# Computed formation energy and Fermi velocity of selected crystals that contain lithium

We calculated the formation energy and Fermi velocity of 12 crystals that contain lithium with PBEsol in GPAW 26.7.0, and the table summarizes the results.

```
crystal                formation energy (eV/atom)  mean Fermi velocity (×10⁵ m/s)
LiFeSe2 (R-3m)                             -0.547                            1.15
LiGaTe2 (P3m1)                             -0.417                            4.08
LiIr3 (Imm2)                               -0.116                            4.34
Li2HfTa (Pmm2)                              0.384                            4.53
LiMgSb (half-Heusler)                      -0.375                            5.74
Li2ZnIr (F-43m)                            -0.130                            6.06
LiPd2Ge (Heusler)                          -0.614                            7.16
Li3Zn (Fm-3m)                              -0.069                            7.42
LiBeCuIr (F-43m)                           -0.141                            8.66
Li2MgIn (Heusler)                          -0.249                           10.12
LiCd (CsCl type)                           -0.246                           11.17
LiAlAgAu (F-43m)                           -0.269                           12.13
```

The formation energy ranges from -0.614 eV/atom for LiPd2Ge to 0.384 eV/atom for Li2HfTa. Sorting the table by Fermi velocity does not bring the formation energy into any recognizable order.